### Table of Fermi velocity, density of states near the Fermi level and maximum atomic spin moment: crystals of three elements

revPBE calculations in SIESTA 5.4.2 gave the Fermi velocity, density of states near the Fermi level and maximum atomic spin moment listed here for 16 crystals of three elements. Each structure was first relaxed with PBEsol.

```
crystal     structure  mean Fermi velocity (×10⁵ m/s)  DOS within 0.2 eV of the Fermi level (states/eV per atom)  max. spin moment of an atom (μB)
MnCdTe2         P-3m1                            3.74                                                      0.308                               4.4
Mn2PdPt          Pmmm                            6.29                                                      0.368                               4.0
MnIrSb   half-Heusler                            4.32                                                      0.480                               3.3
FeRu2Sn       Heusler                            3.85                                                      0.526                               3.2
Fe2PdPt          Pmmm                            4.56                                                      0.628                               3.0
In2CoCu         P-6m2                            3.57                                                      0.642                               1.0
CrWN2           P-6m2                            2.66                                                      0.750                               1.1
CoCuAg2          P2/m                            3.10                                                      0.866                               1.7
CoCuPt2          Pmmm                            3.53                                                      0.868                               2.0
NiReBi   half-Heusler                            2.89                                                      1.060                               2.1
FeCoNi           I4mm                            2.74                                                      1.067                               2.6
CoNiPt2          Pmmm                            3.26                                                      1.113                               1.9
Co2PdPt          Pmmm                            3.07                                                      1.150                               1.9
CoNiPd           P3m1                            3.08                                                      1.172                               1.8
AlCo2Pt          Pmmm                            2.29                                                      1.178                               1.2
VNi2Sn        Heusler                            1.90                                                      1.304                               1.1
```

Broadly, maximum atomic spin moment and Fermi velocity rise together, so a larger maximum atomic spin moment usually means a higher Fermi velocity. Compare FeCoNi and In2CoCu: the maximum atomic spin moment is 2.6 μB against 1.0 μB, so larger for FeCoNi, but the Fermi velocity of FeCoNi, 2.74 ×10⁵ m/s, is lower than the 3.57 ×10⁵ m/s of In2CoCu.

For the 3 crystals that contain manganese, the maximum atomic spin moment averages 3.9 μB. For the others it averages 1.9 μB. The largest maximum atomic spin moment belongs to MnCdTe2 (4.4 μB), the smallest to In2CoCu (1.0 μB).